We calculated Fermi velocity and density of states near the Fermi level for 10 crystals that contain silicon with PBE, using FLEUR MaX-R8.1. The table gives the results. Before the calculations, each structure was relaxed with LDA. Mean atomic masses follow from the chemical formulas and are not results of the calculations.

```
crystal,structure,mean Fermi velocity (×10⁵ m/s),mean atomic mass (u),DOS within 0.2 eV of the Fermi level (states/eV per atom)
Si2CN,R-3m,11.06,20.5,0.15
GaSi,NiAs type,12.08,48.9,0.42
GaSi,zinc blende,7.82,48.9,0.56
VCo2Si,Heusler,2.05,49.2,0.92
CrCo2Si,Heusler,2.03,49.5,0.51
ZrVSi2,Pmmm,3.77,49.6,0.73
Co2RuSi,Heusler,2.40,61.8,1.22
ZrTaSiN,R3m,4.24,78.6,0.40
ZrWSiN,R3m,3.58,79.3,0.61
MnSiSb2,P3m1,4.15,81.6,0.48
```

- The Fermi velocity is highest for GaSi (NiAs type), at 12.08 ×10⁵ m/s, and lowest for CrCo2Si, at 2.03 ×10⁵ m/s.
- In most cases, the Fermi velocity decreases as the density of states near the Fermi level increases.
- The trend does not hold for ZrVSi2 and CrCo2Si. With 0.73 states/eV per atom against 0.51 states/eV per atom, the density of states near the Fermi level of ZrVSi2 is higher, while its Fermi velocity, 3.77 ×10⁵ m/s against 2.03 ×10⁵ m/s, is higher.
- The mean Fermi velocity is 2.16 ×10⁵ m/s for the 3 crystals that contain cobalt and 6.67 ×10⁵ m/s for the remainder.